Calculated values of mean nearest-neighbour distance and band gap for crystals of space group P-43m

Calculations with r2SCAN+D3(BJ) in GPAW supply the mean nearest-neighbour distance and band gap of 12 crystals of space group P-43m, and the table collects the results. Mean atomic mass is included for comparison, but it comes from the formula and not from the calculations.

```
crystal  mean atomic mass (u)  mean nearest-neighbour distance (Å)  band gap (eV)
SnI4                   125.26                                 2.69          1.285
Al3BN4                  18.47                                 1.74          4.021
Al3BAs4                 48.93                                 2.26          0.858
SiBr4                   69.54                                 2.20          3.940
SnBr4                   87.67                                 2.45          2.401
NaAg3I4                106.78                                 2.87          2.293
Ga3BP4                  42.98                                 2.16          1.373
GaB3P4                  28.26                                 2.05          0.564
GeBr4                   78.45                                 2.28          2.666
HfBr4                   99.62                                 2.45          4.280
Ga3AlN4                 36.52                                 1.92          2.868
PbBr4                  105.36                                 2.55          0.831
```

The table suggests that the mean nearest-neighbour distance follows the mean atomic mass in the same direction, so that a higher mean atomic mass generally goes along with a larger mean nearest-neighbour distance. Compare SnI4 with NaAg3I4: SnI4 has the higher mean atomic mass, 125.26 u against 106.78 u, while its mean nearest-neighbour distance of 2.69 Å is smaller than the 2.87 Å of NaAg3I4. Going down a group for one element while keeping the rest fixed, as in SiBr4 2.20 Å, GeBr4 2.28 Å, SnBr4 2.45 Å, PbBr4 2.55 Å, the mean nearest-neighbour distance increases steadily.